The following table collects the mean nearest-neighbour distance, minimum direct gap and electron affinity for 19 films that contain cadmium. Every entry comes from a calculation with PBE in VASP 6.6.1.

```
crystal	crystal structure	film	mean nearest-neighbour distance (Å)	minimum direct gap (eV)	electron affinity (eV)
Zn2CdO3(110)	–	10 Å, Cd at the surface	2.01	0.38	4.91
CdHg4Te5(100)	I-4m2	9.4 Å	2.81	0.67	4.36
CdSnSb2(11-20)	R3m	4.7 Å	2.79	0.77	4.21
Cd3Hg2Te4Se(100)	I-4m2	9.3 Å	2.77	0.88	4.28
Zn3CdHg2Se6(010)	Cm	12.7 Å	2.51	0.89	4.69
CdSiAs2(110)	I-42d	4.2 Å	2.39	1.04	4.33
Cd5Te2S3(100)	I-4m2	6.6 Å	2.61	1.06	4.12
Tl2CdSnTe4(100)	I-42m	8.7 Å	2.99	1.13	4.31
CdTe(10-10)	wurtzite	12.1 Å	2.82	1.19	4.12
ZnCd3HgTe5(11-20)	R3m	9.2 Å	2.77	1.20	4.03
ZnCd2Te3(100)	I-4m2	9.1 Å	2.73	1.41	3.84
CdMoSnO6(11-20)	P312	8.0 Å	1.93	1.60	5.63
MgCd2Se3(10-10)	P6_3mc	7.5 Å	2.58	1.62	4.21
MgCd2Te3(11-20)	P3m1	9.3 Å	2.80	1.68	3.81
ZnCdO2(11-20)	R3m	3.4 Å	1.92	1.74	4.01
MgZnCdTe3(11-20)	P3m1	6.8 Å	2.72	1.81	3.59
Cd2AsBr(11-20)	P3m1	4.5 Å	2.60	2.11	3.69
HfCdO3(001)	C2/m	14.1 Å	2.07	2.57	3.60
MgCdS2(11-20)	P3m1	4.1 Å	2.41	2.92	3.52
```

The minimum direct gap ranges from 0.38 eV for Zn2CdO3(110) up to 2.92 eV for MgCdS2(11-20). As a rule, a larger minimum direct gap tends to come with a smaller electron affinity in this table, though not in every case.

A departure from this is found for CdMoSnO6(11-20) and CdSnSb2(11-20). Although the minimum direct gap of CdMoSnO6(11-20) is larger (1.60 eV versus 0.77 eV), its electron affinity is larger (5.63 eV versus 4.21 eV). If we pick out the 4 crystals that contain magnesium, their mean minimum direct gap is 2.01 eV, compared with 1.24 eV for the remaining ones.